The table lists the Young's modulus and longitudinal speed of sound of 10 crystals that contain aluminium, calculated with EAM in LAMMPS. Mean atomic mass is set by the formula alone and is not a calculated quantity.

| crystal | Young's modulus (GPa) | mean atomic mass (u) | longitudinal speed of sound (km/s) |
|---|---|---|---|
| Al2Cu (I4/mcm) | 146 | 39.2 | 6.863 |
| Ti2Al3Cu (Cm) | 86 | 40.0 | 5.417 |
| Ti2Al2Cu (R3m) | 76 | 42.6 | 5.312 |
| Al3CuAg (R3m) | 90 | 50.5 | 5.253 |
| AlFe2Co3 (P-3m1) | 174 | 52.6 | 5.841 |
| Al12AgAu3 (Im-3m) | 67 | 63.9 | 4.419 |
| Al2Ni5Pt (R-3m) | 105 | 67.8 | 4.600 |
| Al2Ni2CuAg5 (Pm) | 97 | 77.4 | 4.441 |
| AlAg8 (I4/mmm) | 81 | 98.9 | 3.801 |
| AlPtMo6 (P-4m2) | 270 | 99.7 | 6.017 |

Broadly, a higher Young's modulus goes with a higher longitudinal speed of sound in this set. Despite a Young's modulus of 105 GPa, higher than the 86 GPa of Ti2Al3Cu, Al2Ni5Pt has a longitudinal speed of sound of 4.600 km/s, which is lower than the 5.417 km/s of Ti2Al3Cu. Al2Ni2CuAg5 is another exception: its Young's modulus of 97 GPa is higher than the 76 GPa of Ti2Al2Cu, yet its longitudinal speed of sound of 4.441 km/s is lower than the 5.312 km/s of Ti2Al2Cu. Mean longitudinal speed of sound: 4.479 km/s for the 4 crystals that contain silver, 5.675 km/s for the others.